Heat capacity at 300 K, mean nearest-neighbour distance and entropy at 298 K of crystals that contain tin

The table lists the heat capacity at 300 K, mean nearest-neighbour distance and entropy at 298 K of 8 crystals that contain tin, calculated with PBEsol in VASP 6.6.1.

```
crystal             isobaric heat capacity at 300 K (J/(K·mol of atoms))  mean nearest-neighbour distance (Å)  entropy at 298 K (J/(K·mol of atoms))
SnPbTe2 (P4/mmm)                                                   25.81                                 3.18                                   52.8
HfSnTe4 (I-4)                                                      24.43                                 2.74                                   52.6
Ta6SnSb (Pm-3)                                                     24.80                                 2.70                                   38.0
HfTiNi2Sn2 (P-4m2)                                                 23.59                                 2.57                                   31.0
Hf2Ni2GeSn (P-4m2)                                                 23.69                                 2.55                                   31.9
BeSnSb2 (I-42d)                                                    22.41                                 2.54                                   34.9
Cu2ZnSnSe4 (I-42m)                                                 23.93                                 2.42                                   38.4
SiSn3C4 (P-43m)                                                    17.48                                 2.02                                   17.2
```

On the whole, the heat capacity at 300 K rises with the entropy at 298 K. For HfSnTe4 and Ta6SnSb the order is different: HfSnTe4 has the higher entropy at 298 K (52.6 J/(K·mol of atoms) versus 38.0 J/(K·mol of atoms)), while its heat capacity at 300 K (24.43 J/(K·mol of atoms)) is lower than that of Ta6SnSb (24.80 J/(K·mol of atoms)). The highest entropy at 298 K belongs to SnPbTe2 and the lowest entropy at 298 K to SiSn3C4.